## Ionisation energy, band gap and electron affinity for films with (111) faces

Below you will find 6 films with (111) faces, each with its ionisation energy, band gap and electron affinity. These numbers were calculated, not measured: the method is WC, and the program is GPAW. A different method, PBEsol, was used earlier to relax the crystal structures.

| crystal | crystal structure | film | ionisation energy (eV) | band gap (eV) | electron affinity (eV) |
|---|---|---|---|---|---|
| Ge4F(111) | – | 13 Å, H-capped, F at the surface | 6.891 | 0.19 | 6.70 |
| Ge4Cl(111) | – | 13 Å, H-capped, Cl at the surface | 5.519 | 0.21 | 5.31 |
| Ge4Br(111) | – | 13 Å, H-capped, Br at the surface | 5.062 | 0.17 | 4.89 |
| Ge(111) | diamond | 9.8 Å, H-capped | 4.447 | 0.44 | 4.00 |
| Ge4H(111) | – | 13 Å, H-capped, H at the surface | 4.252 | 0.35 | 3.90 |
| Si(111) | diamond | 9.4 Å, H-capped | 4.698 | 1.11 | 3.59 |

There is a tendency here: a higher ionisation energy usually goes along with a larger electron affinity. Si(111) and Ge(111) go against this. With 4.698 eV, Si(111) has the higher ionisation energy (for Ge(111) it is 4.447 eV), but the electron affinity of Si(111), 3.59 eV, is smaller than that of Ge(111), 4.00 eV.